Here we look at 16 crystals that contain yttrium. Their minimum direct gap, static permittivity and refractive index were calculated with PBEsol in VASP and are given in the table.

| crystal | structure | minimum direct gap (eV) | static relative permittivity | long-wavelength refractive index |
|---|---|---|---|---|
| YGaInN3 | P3m1 | 1.40 | 87.9 | 3.13 |
| Y2InN3 | Immm | 1.56 | 45.7 | 3.06 |
| YBi2ClO4 | P4/mmm | 1.53 | 24.5 | 2.40 |
| YInO3 | P3m1 | 1.98 | 23.5 | 2.25 |
| YAlO3 | Imma | 4.34 | 23.3 | 2.06 |
| YGaN2 | I-42d | 2.47 | 20.7 | 2.72 |
| Y2S3 | P-3m1 | 1.92 | 20.5 | 2.73 |
| YH3O3 | P6_3 | 4.00 | 16.5 | 1.86 |
| YVO4 | I4_1/a | 2.72 | 16.4 | 2.26 |
| YTaO4 | P2/c | 4.39 | 16.3 | 2.17 |
| KYO2 | R-3m | 4.21 | 14.1 | 1.90 |
| YAl2InO6 | P-3m1 | 2.95 | 12.3 | 1.99 |
| YAuO2 | R-3m | 2.56 | 11.9 | 2.39 |
| Y2HfTiO7 | Cm | 4.33 | 11.5 | 1.98 |
| Cs2YAgCl6 | Fm-3m | 4.05 | 11.1 | 1.82 |
| LiYS2 | I-42d | 3.02 | 7.3 | 2.11 |

- The minimum direct gap spans from 1.40 eV for YGaInN3 to 4.39 eV for YTaO4.
- Crystals with a higher refractive index mostly have a smaller minimum direct gap.
- YTaO4 and YH3O3 go against this. Although YTaO4 has the higher refractive index of the two, 2.17 against 1.86, its minimum direct gap is larger, 4.39 eV against 4.00 eV.
- YAlO3 and Cs2YAgCl6 are another exception: YAlO3 has the higher refractive index (2.06 against 1.82), yet its minimum direct gap is larger, at 4.34 eV compared with 4.05 eV.